Density, formation energy and mean nearest-neighbour distance for a set of crystals that contain nitrogen

The table below lists the density, formation energy and mean nearest-neighbour distance of 11 crystals that contain nitrogen, all calculated with PET-OMat-S in UPET.

```
crystal   structure  density (g/cm³)  formation energy (eV/atom)  mean nearest-neighbour distance (Å)
NaNbN2         R-3m             4.87                     -0.7703                                2.230
YSc4GaN6         Cm             4.91                     -1.5448                                2.200
Si3Ge3N8       Imm2             5.29                     -0.4695                                1.868
YGa2N3       Cmc2_1             5.53                     -0.8384                                2.019
Ti3MoN2      C222_1             5.91                     -1.1075                                2.040
Y2GaN3       I4/mmm             5.92                     -1.0782                                2.196
Sr2Tl2PN       Pmmm             5.95                     -0.0793                                2.634
Nb6CN5         P2/m             7.92                     -0.8682                                2.195
Mo3N         P6_322             9.44                     -0.2526                                2.086
ZrHf5N8        R-3m             9.73                     -1.6994                                2.118
Hf2InN3        Immm            11.64                     -0.9334                                2.280
```

The formation energy ranges from -1.6994 eV/atom for ZrHf5N8 up to -0.0793 eV/atom for Sr2Tl2PN. I could not find a clear connection between the density and the formation energy in these results.